The table below lists the change in volume per atom and distance to the site's neighbours of 13 rhenium-doped crystals. All values were calculated with PBEsol in VASP.

| crystal | crystal structure | defect | change in volume (%) | mean distance to neighbours (Å) |
|---|---|---|---|---|
| CoWP | Pnma | Re-doped, cell of 24 atoms | -0.260 | 2.7325 |
| WMoSi2Ge2 | P4mm | Re-doped, cell of 24 atoms | -0.348 | 2.6596 |
| TiN | rock salt | Re-doped, cell of 32 atoms | 0.278 | 2.1395 |
| ZnS | P6_3mc | Re-doped, cell of 36 atoms | -0.079 | 2.2905 |
| NiO | R-3m | Re-doped, cell of 28 atoms | 3.034 | 2.0520 |
| NbSi2 | I4/mmm | Re-doped, cell of 27 atoms | -1.492 | 2.6500 |
| WMo2Si6 | C222 | Re-doped, cell of 36 atoms | -0.134 | 2.6130 |
| AlRu2Mo | Heusler | Re-doped, cell of 32 atoms | -0.099 | 2.6187 |
| InGaZnO4 | R3m | Re-doped, cell of 28 atoms | -0.094 | 2.0547 |
| IrO2 | P4_2/mnm | Re-doped, cell of 24 atoms | 0.499 | 1.9558 |
| HfMo2 | cubic Laves | Re-doped, cell of 24 atoms | -0.152 | 2.6468 |
| WSi2 | I4/mmm | Re-doped, cell of 27 atoms | -0.332 | 2.6110 |
| CrSi2 | P6_222 | Re-doped, cell of 27 atoms | 1.559 | 2.5520 |

I found that a larger change in volume per atom usually went together with a smaller distance to the site's neighbours. This did not hold for Re-doped CrSi2 and Re-doped InGaZnO4. The change in volume per atom of Re-doped CrSi2 was larger, 1.559 % against -0.094 %, yet its distance to the site's neighbours was larger, 2.5520 Å against 2.0547 Å. Splitting the table into the 3 crystals that contain oxygen and the rest gave a mean distance to the site's neighbours of 2.0208 Å for the first group and 2.5514 Å for the second. Of all the crystals in the table, Re-doped CoWP had the largest distance to the site's neighbours (2.7325 Å), and Re-doped IrO2 had the smallest distance to the site's neighbours (1.9558 Å).